### On the density and mean nearest-neighbour distance of crystals that contain sulfur

We consider here 10 crystals that contain sulfur, whose density and mean nearest-neighbour distance were computed with PET-MAD-S 1.6+D3(BJ) in UPET and are listed in the table that follows. The mean atomic mass requires no calculation, being determined by the composition.

| crystal | mean atomic mass (u) | density (g/cm³) | mean nearest-neighbour distance (Å) |
|---|---|---|---|
| ZnS (P6_222) | 48.72 | 4.6 | 2.3607 |
| ZnHgS2 (Cm) | 82.52 | 6.2 | 2.3760 |
| CdZnS2 (P3m1) | 60.48 | 4.6 | 2.3745 |
| AlGa2InS6 (Cm) | 47.36 | 3.8 | 2.2980 |
| HfS2 (Fd-3m) | 80.87 | 5.9 | 2.5408 |
| Mg3PbS4 (R3m) | 51.04 | 3.4 | 2.4887 |
| Mg2Ag4Ge2Te7S (P1) | 96.91 | 5.4 | 2.5722 |
| Zr2HfSnS8 (P2/m) | 61.34 | 4.5 | 2.5552 |
| LiZnPS4 (I-4) | 33.08 | 2.6 | 2.1378 |
| GaInSeS (P-6m2) | 73.89 | 4.9 | 2.4974 |

On the whole, crystals with a higher mean atomic mass also have a higher density, though the tendency is not without exceptions. Compare Zr2HfSnS8 with ZnS. With 61.34 u against 48.72 u, Zr2HfSnS8 has a higher mean atomic mass, yet its density of 4.5 g/cm³ is lower than the 4.6 g/cm³ of ZnS. Zr2HfSnS8 has the heavier atoms, yet it is the less dense of the two. The explanation lies in the room they occupy: the volume per atom is 22.85 Å³ for Zr2HfSnS8, against 17.44 Å³ for ZnS. At 6.2 g/cm³, the density of ZnHgS2 is the highest in the table, whereas that of LiZnPS4, at 2.6 g/cm³, is the lowest.